Net spin moments per atom of crystals that contain nickel

We calculated net spin moments per atom for 14 crystals that contain nickel with PBE, using SIESTA. The table gives the results. The calculations use structures relaxed with PBEsol. Unlike the other columns, the mean atomic mass comes from the formula alone.

| crystal | net moment per atom (μB) | mean atomic mass (u) |
|---|---|---|
| Y3Ni13B2 (P6/mmm) | 0.06 | 58 |
| LaNi4Cu (P-6m2) | 0.11 | 73 |
| Mg6CoNi2 (P2) | 0.11 | 36 |
| CoNi2Cu6Pt3 (Pmm2) | 0.16 | 95 |
| Na2LiNi3O6 (P-1) | 0.25 | 27 |
| YCoNi (Imma) | 0.29 | 69 |
| CoNi4Cu2Pt (P3m1) | 0.54 | 77 |
| Ni4Rh (Immm) | 0.70 | 68 |
| CoNiPt2 (I4/mmm) | 0.84 | 127 |
| FeNi6Pt (Cmmm) | 0.88 | 75 |
| Mn6AlNiC2 (P4/mmm) | 1.03 | 44 |
| Co2Ni2Rh (Immm) | 1.12 | 68 |
| MnCo2Ni4Pt (I4/mmm) | 1.18 | 75 |
| MnFeNi6 (Cmmm) | 1.23 | 58 |

In this set, the mean atomic mass does not follow the net spin moment per atom in any clear way. Averaged over the 3 crystals that contain manganese, the net spin moment per atom is 1.15 μB. For the rest it is 0.46 μB. Of the crystals listed, MnFeNi6 has the largest net spin moment per atom (1.23 μB) and Y3Ni13B2 the smallest net spin moment per atom (0.06 μB).